# Data on mean nearest-neighbour distance, longitudinal speed of sound and Poisson's ratio for crystals of space group P2_1

This table contains calculated mean nearest-neighbour distance, longitudinal speed of sound and Poisson's ratio for 15 crystals of space group P2_1. Method: SevenNet-l3i5. Program: SevenNet.

```
crystal,mean nearest-neighbour distance (Å),longitudinal speed of sound (km/s),Poisson's ratio
ScNbO4,2.0320,7.76,0.3037
NbAlO4,1.9246,7.98,0.3120
CoPdGe2,2.3983,3.99,0.4055
Ru2SiGe,2.4186,4.84,0.3464
ZrHf3O8,2.1097,6.21,0.3078
TiSiN2O,1.7206,7.82,0.3290
SiGeP2O,1.9274,4.01,0.1595
CoIrSi2,2.4057,5.44,0.3926
NiRuSiGe,2.3924,5.46,0.3606
Cr2AlAs,2.4319,6.08,0.3304
CoNiSiGe,2.3624,5.65,0.3778
GaCo2As,2.3502,4.90,0.3762
HfSi2SnO8,1.6863,3.42,0.0731
NiRuSi2,2.3867,6.40,0.3675
LuNbO4,2.0387,6.04,0.3078
```

The table shows a tendency for the mean nearest-neighbour distance to be larger in crystals whose Poisson's ratio is higher. Against the trend, CoNiSiGe, although its Poisson's ratio (0.3778) is higher than that of Cr2AlAs (0.3304), has a mean nearest-neighbour distance of 2.3624 Å, which is smaller than the 2.4319 Å of Cr2AlAs. The mean nearest-neighbour distance is largest for Cr2AlAs (2.4319 Å) and smallest for HfSi2SnO8 (1.6863 Å).